Calculated values of volume per atom, density and formation energy for 14 crystals that contain phosphorus follow. Method: LDA. Program: CP2K 2026.2. The formula, not the calculation, gives the mean atomic mass.

| crystal | structure | volume per atom (Å³) | density (g/cm³) | mean atomic mass (u) | formation energy (eV/atom) |
|---|---|---|---|---|---|
| Al5InPN5 | P3m1 | 12.2 | 4.0 | 29.23 | −1.319 |
| MoP | P6_3/mmc | 14.0 | 7.5 | 63.46 | −0.719 |
| Al2In2AsP3 | P3m1 | 23.0 | 4.1 | 56.43 | −0.370 |
| CdP4 | P2_1/c | 19.7 | 4.0 | 47.26 | −0.076 |
| Ti2P4Te | P-6m2 | 23.5 | 3.5 | 49.60 | 0.061 |
| AlGa5P6 | Pm | 19.8 | 3.9 | 46.79 | −0.462 |
| Al6InSb5P2 | R3m | 26.5 | 4.2 | 67.68 | −0.225 |
| Al6As3PN2 | P31m | 17.1 | 3.6 | 37.14 | −0.677 |
| Ga3In2As4P | R3m | 23.8 | 5.4 | 76.95 | −0.267 |
| SbP2 | P2_1/m | 20.0 | 5.1 | 61.24 | 0.177 |
| Al3B3PN5 | Cm | 11.6 | 2.6 | 17.87 | −0.861 |
| Sc4AsP3 | Pm-3m | 18.0 | 4.0 | 43.46 | −1.592 |
| Ga2In4As3P3 | P3m1 | 24.5 | 5.2 | 76.37 | −0.235 |
| GaIn2P3 | I-4m2 | 23.1 | 4.7 | 65.38 | −0.267 |

Of these crystals, Al6InSb5P2 has the largest volume per atom, at 26.5 Å³, and Al3B3PN5 the smallest volume per atom, at 11.6 Å³. Where the volume per atom is larger, the mean atomic mass is mostly higher as well. The tendency fails for AlGa5P6 compared with MoP: volume per atom 19.8 Å³ against 14.0 Å³, yet mean atomic mass 46.79 u against 63.46 u, so its mean atomic mass is lower despite its larger volume per atom.